The table lists the gap between filled and empty levels, maximum atomic spin moment, change in volume per atom and distance to the site's neighbours of 9 titanium-doped crystals. The values were calculated with r2SCAN in the unnamed code.

| crystal | crystal structure | defect | gap between filled and empty levels (eV) | max. spin moment of an atom (μB) | change in volume (%) | mean distance to neighbours (Å) |
|---|---|---|---|---|---|---|
| InBiO3 | R3c | Ti-doped, cell of 40 atoms | 0.67 | 0.758 | -3.12 | 2.1345 |
| In2Si2O7 | C2/m | Ti-doped, cell of 44 atoms | 0.44 | 0.763 | -1.08 | 2.0812 |
| Sc2O3 | C2/m | Ti-doped, cell of 45 atoms | 0.56 | 0.677 | -0.51 | 2.0833 |
| CdGeP2 | I-42d | Ti-doped, cell of 32 atoms | 0.66 | 1.257 | -0.46 | 2.4792 |
| Ta3NbN4O4 | Cm | Ti-doped, cell of 48 atoms | 0.00 | 0.215 | -0.45 | 2.0300 |
| BaSi2 | Pnma | Ti-doped, cell of 24 atoms | 0.00 | 1.235 | 0.18 | 2.6479 |
| CaVO2 | C2/m | Ti-doped, cell of 32 atoms | 0.45 | 2.291 | 0.25 | 2.1944 |
| Zn2AlCuS4 | I-42m | Ti-doped, cell of 40 atoms | 0.78 | 0.827 | 0.66 | 2.3588 |
| ZnS | P6_3mc | Ti-doped, cell of 48 atoms | 0.62 | 1.489 | 0.80 | 2.4367 |

Crystals with a larger maximum atomic spin moment mostly have a larger distance to the site's neighbours as well. Ti-doped CaVO2 and Ti-doped BaSi2 are an exception. Ti-doped CaVO2 has the larger maximum atomic spin moment (2.291 μB against 1.235 μB). Yet its distance to the site's neighbours is smaller, at 2.1944 Å against 2.6479 Å.